**Crystals of space group P-6m2: calculated band gap and effective electron mass**

This table holds the band gap and effective electron mass that I calculated for 14 crystals of space group P-6m2. The calculations were done with r2SCAN in the unnamed plane-wave code.

```
crystal     band gap (eV)  electron mass (mₑ)
K3Na3Bi2             0.35               0.063
RbPb2AsBr2           0.41               0.178
K3Li3Bi2             0.59               0.094
NaLiSe2              0.70               0.314
YAlN2                0.84               0.175
Y5GaN6               1.38               0.390
Cd2BrCl3             1.62               0.276
ScAlN2               2.23               0.581
La2HSeSF             2.30               0.465
Lu2GaInO6            2.56               0.364
Al2GaInO6            2.60               0.314
Sc2GaInO6            2.95               0.433
HfGeO4               5.08               0.676
HfSiO4               5.32               0.654
```

The effective electron mass and the band gap tend to rise together: a larger effective electron mass usually comes with a larger band gap. This does not hold for ScAlN2 and Al2GaInO6. Although ScAlN2 has the larger effective electron mass (0.581 mₑ against 0.314 mₑ), its band gap of 2.23 eV is smaller than that of Al2GaInO6, 2.60 eV. I find the largest effective electron mass for HfGeO4 (0.676 mₑ) and the smallest for K3Na3Bi2 (0.063 mₑ).